**Data set: band gap and effective hole mass of crystals that contain lead**

What follows is a table of band gap and effective hole mass for 6 crystals that contain lead, computed with VASP at the PBE level. The geometries come from an earlier relaxation with LDA and were kept as they were for the present calculations. The column with the mean atomic mass is taken from the formula of each crystal rather than from the calculations.

\begin{tabular}{lrrrr}
\hline
crystal & structure & band gap (eV) & hole mass (mₑ) & mean atomic mass (u) \\
\hline
NbAlPb2O6 & Pmm2 & 1.360 & 0.5 & 63.0 \\
ZrTiPb2O6 & Amm2 & 2.211 & 0.5 & 64.9 \\
TiSnPb2O6 & Pmm2 & 2.465 & 0.6 & 67.7 \\
W2Pb3O9 & R-3c & 2.711 & 0.8 & 80.9 \\
TaPb2BiO6 & I4/m & 1.253 & 0.4 & 90.0 \\
MgZn3Pb2Se6 & P31m & 0.617 & 0.5 & 92.4 \\
\hline
\end{tabular}

The band gap is largest for W2Pb3O9, with 2.711 eV, and smallest for MgZn3Pb2Se6, with 0.617 eV. Looking at the effective hole mass and the band gap side by side, the two tend to increase together: a larger effective hole mass mostly comes with a larger band gap. Set against TaPb2BiO6, MgZn3Pb2Se6 breaks the pattern: with 0.5 mₑ its effective hole mass is larger than the 0.4 mₑ of TaPb2BiO6, but with 0.617 eV its band gap is smaller than the 1.253 eV of TaPb2BiO6.